Below you'll find energy above the bulk, layer spacing and mean nearest-neighbour distance for 10 sheets that contain oxygen. These are calculated values. I used UPET with PET-OMat-S+D3(BJ).

<table>
<tr><th>crystal</th><th>form</th><th>energy above the bulk (J/m²)</th><th>layer spacing (Å)</th><th>mean nearest-neighbour distance (Å)</th></tr>
<tr><td>MnC2O6</td><td>2 layers</td><td>0.10</td><td>4.905</td><td>1.36</td></tr>
<tr><td>MgMn2O8</td><td>2 layers</td><td>0.21</td><td>6.009</td><td>1.64</td></tr>
<tr><td>Hg2GeO4</td><td>2 layers</td><td>0.73</td><td>3.115</td><td>1.86</td></tr>
<tr><td>NiO2</td><td>3 layers</td><td>0.47</td><td>4.466</td><td>1.87</td></tr>
<tr><td>AlClO</td><td>3 layers</td><td>0.24</td><td>7.784</td><td>2.01</td></tr>
<tr><td>PtO2</td><td>2 layers</td><td>0.49</td><td>4.254</td><td>2.05</td></tr>
<tr><td>ZnSn3O4</td><td>2 layers</td><td>0.42</td><td>4.635</td><td>2.10</td></tr>
<tr><td>Sn3PbO4</td><td>2 layers</td><td>0.55</td><td>4.807</td><td>2.23</td></tr>
<tr><td>InBrO</td><td>2 layers</td><td>0.21</td><td>8.684</td><td>2.33</td></tr>
<tr><td>Tl2O</td><td>2 layers</td><td>0.40</td><td>6.417</td><td>2.56</td></tr>
</table>

Of all these crystals, Hg2GeO4 has the highest energy above the bulk and MnC2O6 the lowest. The values are 0.73 J/m² and 0.10 J/m². There is a rough inverse trend. A higher energy above the bulk mostly comes with a smaller layer spacing. MnC2O6 and AlClO are a counterexample. With 0.24 J/m² against 0.10 J/m², AlClO has the higher energy above the bulk. But its layer spacing is larger: 7.784 Å, against 4.905 Å for MnC2O6. There is a further exception in Sn3PbO4 and NiO2. Sn3PbO4 has the higher energy above the bulk (0.55 J/m² against 0.47 J/m²), but its layer spacing of 4.807 Å is larger than the 4.466 Å of NiO2.